## Computed maximum zone-centre phonon frequency without LO shift, refractive index and mean nearest-neighbour distance for crystals of space group C2/m

Using the unnamed code with r2SCAN+D3(BJ), we computed the maximum zone-centre phonon frequency without LO shift, refractive index and mean nearest-neighbour distance of 8 crystals of space group C2/m, and the table reports the results. Only the mean atomic mass is not a computed quantity here, as it is determined by the formula.

```
crystal,"max. phonon at Γ, no LO shift (cm⁻¹)",long-wavelength refractive index,mean nearest-neighbour distance (Å),mean atomic mass (u)
MgSb2O6,822.10,1.928,1.93,40
MgAs2O6,969.22,1.794,1.72,30
Si3GeO8,940.32,1.848,1.77,24
MgP2O6,1278.96,1.649,1.58,20
Ba2LaTaO6,790.81,2.078,2.17,69
Ba2LaNbO6,770.73,2.120,2.17,60
In2Ge2O7,1026.42,1.890,1.81,44
Si3CO8,1004.99,1.984,1.65,19
```

As a rule, though not without exceptions, the crystals with the larger mean nearest-neighbour distances show the lower maximum zone-centre phonon frequencies without LO shift. In2Ge2O7 runs against this trend. Its mean nearest-neighbour distance is larger than that of MgAs2O6 (1.81 Å against 1.72 Å), yet its maximum zone-centre phonon frequency without LO shift is higher (1026.42 cm⁻¹ against 969.22 cm⁻¹). The values of the maximum zone-centre phonon frequency without LO shift span a range between Ba2LaNbO6, at 770.73 cm⁻¹, and MgP2O6, at 1278.96 cm⁻¹.